Calculated minimum direct gap, electron affinity and ionisation energy are given below for 13 films with (100) faces. All values were obtained with HSE06 using VASP 6.6.1. Before these calculations, the structures had been relaxed using PBE.

| crystal | crystal structure | film | minimum direct gap (eV) | electron affinity (eV) | ionisation energy (eV) |
|---|---|---|---|---|---|
| GeSnO4(100) | P-42_1m | 9.3 Å | 3.09 | 6.183 | 9.27 |
| RbAlF4(100) | P4/mbm | 10.4 Å | 7.95 | 1.116 | 9.06 |
| TiO2(100) | rutile | 13.9 Å | 3.72 | 4.888 | 8.60 |
| HfTiO4(100) | I-4m2 | 3.9 Å | 5.61 | 2.992 | 8.32 |
| ZrHfTi2O8(100) | I-4m2 | 10.2 Å | 4.61 | 3.537 | 8.08 |
| Al4GaP5(100) | I-4m2 | 7.8 Å | 2.52 | 4.039 | 6.19 |
| GaAlAs2(100) | Pmn2_1 | 8.1 Å | 2.43 | 3.560 | 5.79 |
| InCuSe2(100) | Pmn2_1 | 6.2 Å | 1.42 | 4.239 | 5.66 |
| In2AsP(100) | Pmn2_1 | 8.6 Å | 1.64 | 3.834 | 5.48 |
| GaIn2Sb3(100) | I-4m2 | 9.2 Å | 1.10 | 3.819 | 4.92 |
| SiGe(100) | Pnma | 9.8 Å, H-capped | 1.38 | 3.461 | 4.84 |
| SnPbSe2(100) | P4/nmm | 6.5 Å | 1.39 | 3.854 | 4.73 |
| K2PdAs2(100) | Cmcm | 13.2 Å | 1.06 | 2.152 | 3.21 |

The ionisation energy shows no obvious dependence on the electron affinity across the table.